**Substitution energy and maximum gap near the Fermi level of point defects in crystals that contain hafnium**

Calculated substitution energy and maximum gap near the Fermi level for 12 point defects in crystals that contain hafnium follow. Method: PBE, program: CP2K.

| crystal | crystal structure | defect | substitution energy (eV) | max. gap near the Fermi level (eV) |
|---|---|---|---|---|
| ZrHfSi2O8 | I-4m2 | Ge-doped, cell of 36 atoms | 3.9 | 4.6 |
| ZrHfO4 | P-4m2 | Sc-doped, cell of 24 atoms | 2.6 | 4.3 |
| Zr3HfO8 | Pmm2 | Y-doped, cell of 48 atoms | 2.2 | 4.1 |
| ZrHf3O8 | Pmm2 | Ta-doped, cell of 24 atoms | 3.7 | 3.9 |
| HfTi2O6 | C2 | Zr-doped, cell of 36 atoms | 0.6 | 3.7 |
| ZrHf2TiO8 | I-4 | Si-doped, cell of 48 atoms | 1.3 | 3.3 |
| HfO2 | P4_2/mnm | N-doped, cell of 24 atoms | 5.3 | 2.6 |
| LaHf2AgO6 | Pmn2_1 | Cl-doped, cell of 40 atoms | 4.5 | 2.5 |
| Hf2GeSnO8 | Immm | Ta-doped, cell of 36 atoms | 2.2 | 1.6 |
| HfSn3O8 | P2/m | In-doped, cell of 24 atoms | 1.7 | 1.4 |
| HfSiC2 | R3m | Nb-doped, +2.25% biaxial strain in the (0001) plane, cell of 28 atoms | 1.0 | 1.2 |
| HfSi2SnO8 | Cmm2 | Cl-doped, cell of 24 atoms | 3.5 | 0.9 |

Within these crystals, maximum gap near the Fermi level says little about substitution energy. Mean maximum gap near the Fermi level: 1.3 eV for the 3 crystals that contain tin, 3.4 eV for the rest. Defects are neutral, and the pure elements serve as the source and sink for exchanged atoms.